The Fermi velocity and density of states near the Fermi level of crystals that contain hafnium

The table lists the Fermi velocity and density of states near the Fermi level of 7 crystals that contain hafnium. The values were calculated with MS2 in VASP. The crystal structures had been relaxed with PBEsol before these calculations. The column for mean atomic mass is taken from the formula of each crystal. It is not a calculated result.

| crystal | structure | mean Fermi velocity (×10⁵ m/s) | mean atomic mass (u) | DOS within 0.2 eV of the Fermi level (states/eV per atom) |
|---|---|---|---|---|
| ZrHfCN | R3m | 8.80 | 74 | 0.23 |
| HfCrCN | R3m | 4.29 | 64 | 0.27 |
| HfTiCN | R3m | 7.11 | 63 | 0.27 |
| HfWCN | R3m | 6.86 | 97 | 0.29 |
| HfMoN2 | P-6m2 | 4.75 | 76 | 0.42 |
| HfVCN | R3m | 4.30 | 64 | 0.42 |
| HfTaC | R3m | 4.25 | 124 | 0.59 |

Among these crystals, the Fermi velocity is highest for ZrHfCN and lowest for HfTaC. The values are 8.80 ×10⁵ m/s and 4.25 ×10⁵ m/s. Most crystals with a higher density of states near the Fermi level show a lower Fermi velocity. The tendency does not hold for HfMoN2 and HfCrCN. The density of states near the Fermi level of HfMoN2 is higher: 0.42 states/eV per atom against 0.27 states/eV per atom. But its Fermi velocity is higher: 4.75 ×10⁵ m/s against 4.29 ×10⁵ m/s.